This section collects minimum direct gaps for 8 crystals of two elements. The values are results of PBE calculations carried out with Quantum ESPRESSO. The geometries were taken from an earlier relaxation with PBEsol. Unlike the other columns, the mean atomic mass is taken from the formula and not from the calculations.

| crystal | structure | mean atomic mass (u) | minimum direct gap (eV) |
|---|---|---|---|
| Si5Ge | P-3m1 | 35.51 | 0.800 |
| Li3N | P6/mmm | 8.71 | 1.317 |
| Ge3N4 | P31c | 39.13 | 2.344 |
| Ta2O5 | Pmmn | 63.13 | 2.876 |
| BP | zinc blende | 20.89 | 3.427 |
| PbCl2 | Pnma | 92.70 | 4.019 |
| CO2 | P3_221 | 14.67 | 6.444 |
| LiCl | rock salt | 21.20 | 6.526 |

The minimum direct gap ranges from 0.800 eV for Si5Ge to 6.526 eV for LiCl. The minimum direct gap does not follow the mean atomic mass in any evident way for this set of crystals.